Table of mean nearest-neighbour distance, basal-plane product of resistivity and mean free path and Drude plasma energy across crystals of two elements

For 8 crystals of two elements we calculated the mean nearest-neighbour distance, basal-plane product of resistivity and mean free path and Drude plasma energy with LAK, using VASP. The results are collected in the table below.

```
crystal	structure	mean nearest-neighbour distance (Å)	basal-plane product of resistivity and mean free path (×10⁻¹⁶ Ω m²)	Drude plasma energy (eV)
IrRu	WC type	2.70	5.2	8.0
PtRu	WC type	2.75	5.7	6.4
LiAs	P4/mmm	2.84	6.9	9.2
LiBi	P4/mmm	3.27	8.8	8.3
TiAl	P4/mmm	2.83	8.9	5.0
MoC	WC type	2.21	17.3	3.9
TiH2	I4/mmm	1.92	17.4	3.2
WC	WC type	2.21	40.7	2.7
```

In most rows, a higher Drude plasma energy is paired with a smaller basal-plane product of resistivity and mean free path. Treat this as a tendency, not a rule. LiAs and IrRu go against this tendency. The Drude plasma energy of LiAs (9.2 eV) is higher than that of IrRu (8.0 eV), yet its basal-plane product of resistivity and mean free path (6.9 ×10⁻¹⁶ Ω m²) is larger than the basal-plane product of resistivity and mean free path of IrRu (5.2 ×10⁻¹⁶ Ω m²). LiBi and PtRu are a further exception. The Drude plasma energy is higher for LiBi (8.3 eV) than for PtRu (6.4 eV), but the basal-plane product of resistivity and mean free path does not follow, since 8.8 ×10⁻¹⁶ Ω m² for LiBi is larger than 5.7 ×10⁻¹⁶ Ω m² for PtRu. The basal-plane product of resistivity and mean free path spans a range from 5.2 ×10⁻¹⁶ Ω m² for IrRu up to 40.7 ×10⁻¹⁶ Ω m² for WC.